Listed below are 11 point defects in crystals that contain molybdenum together with their density of states near the Fermi level and outward shift of the neighbours. These quantities were computed at the PBE level, and GPAW 26.7.0 was used for all calculations.

```
crystal   crystal structure                                                               defect  DOS within 0.4 eV of the Fermi level (states/eV per atom)  mean outward shift of neighbours (Å)
NbRu6Mo              P4/mmm  Mo vacancy, +2% biaxial strain in the (001) plane, cell of 31 atoms                                                        1.2                                −0.030
AlCoMo2               F-43m                 Mo vacancy (next to 4 Co and 4 Mo), cell of 31 atoms                                                        1.0                                −0.050
Rh3Mo              P6_3/mmc                                         Mo vacancy, cell of 23 atoms                                                        0.9                                 0.001
ZrHfMo4               F-43m                                  Hf-on-Mo antisite, cell of 24 atoms                                                        0.7                                 0.049
NbW2Mo2                I4mm                                         Nb vacancy, cell of 24 atoms                                                        0.6                                −0.018
HfMoC                  Pnma                                         Mo vacancy, cell of 23 atoms                                                        0.6                                 0.101
WMo3N4                P-3m1                           Mo vacancy (site 1 of 2), cell of 31 atoms                                                        0.4                                 0.029
WMoSi3Ge             P2_1/m                                   Si-on-W antisite, cell of 24 atoms                                                        0.3                                 0.032
Al10WMo                P312                    Mo-on-Al antisite (site 2 of 5), cell of 36 atoms                                                        0.3                                 0.003
W2Mo3C5               P-6m2                                          W vacancy, cell of 39 atoms                                                        0.3                                 0.086
W3MoSi8                Pmmm                            W vacancy (site 2 of 2), cell of 23 atoms                                                        0.2                                −0.057
```

When the density of states near the Fermi level is compared with the outward shift of the neighbours, no clear pattern emerges. The outward shift of the neighbours ranges from −0.057 Å for the W vacancy in W3MoSi8 to 0.101 Å for the Mo vacancy in HfMoC.